**Minimum direct gaps of crystals that contain lithium**

The table lists the minimum direct gaps of 11 crystals that contain lithium, calculated with G0W0@PBEsol in VASP. Geometries were taken from a prior relaxation with PBEsol. Mean atomic masses come from the formulas, not from the calculations.

| crystal | minimum direct gap (eV) | mean atomic mass (u) |
|---|---|---|
| LiAsF6 (R-3) | 10.3 | 24.48 |
| LiCl (rock salt) | 9.1 | 21.20 |
| LiI (wurtzite) | 6.5 | 66.92 |
| LiPN2 (I-42d) | 6.2 | 16.48 |
| LiSrH3 (cubic perovskite) | 4.7 | 19.52 |
| Li2TiO3 (Immm) | 4.3 | 18.29 |
| LiTaO3 (P4/mbm) | 4.1 | 47.18 |
| LiMgN (half-Heusler) | 3.8 | 15.08 |
| Li3P (P6_3/mmc) | 2.9 | 12.95 |
| LiMgAs (half-Heusler) | 2.6 | 35.39 |
| LiZnP (half-Heusler) | 2.4 | 34.43 |

LiAsF6 has the largest minimum direct gap, 10.3 eV, while LiZnP has the smallest, 2.4 eV. Within this table, the minimum direct gap does not follow the mean atomic mass in any clear way.